# Films that contain zinc and their computed minimum direct gap and surface energy

This table covers 9 films that contain zinc. The columns give minimum direct gap and surface energy, calculated with PBE+D3 using SIESTA.

```
crystal,crystal structure,film,minimum direct gap (eV),surface energy (J/m²)
ZnO(10-10),wurtzite,8.4 Å,1.237,1.4
Mg2Zn3Te5(010),R3m,4.4 Å,2.833,0.4
MgZnTe2(11-20),P3m1,4.4 Å,3.059,0.4
ZnTe(11-20),wurtzite,8.7 Å,2.309,0.4
NaZnP(100),P4/nmm,6.0 Å,0.471,1.0
ZnSe(110),zinc blende,8.0 Å,2.071,0.6
ZnSnO3(100),C2/m,6.3 Å,0.510,0.9
MgZn3CdSe5(11-20),R3m,6.1 Å,2.224,0.6
ZnHg2Te3(010),Imm2,6.9 Å,1.381,0.4
```

Where the surface energy is higher, the minimum direct gap is usually smaller. One exception involves MgZn3CdSe5(11-20) and ZnHg2Te3(010). Of the two, MgZn3CdSe5(11-20) has the higher surface energy, 0.6 J/m² to 0.4 J/m². Its minimum direct gap, at 2.224 eV, is larger than the 1.381 eV of ZnHg2Te3(010). For the minimum direct gap, NaZnP(100) marks the low end of the table and MgZnTe2(11-20) the high end. Averaged over the 3 crystals that contain magnesium, the minimum direct gap is 2.705 eV. The remaining crystals give 1.330 eV.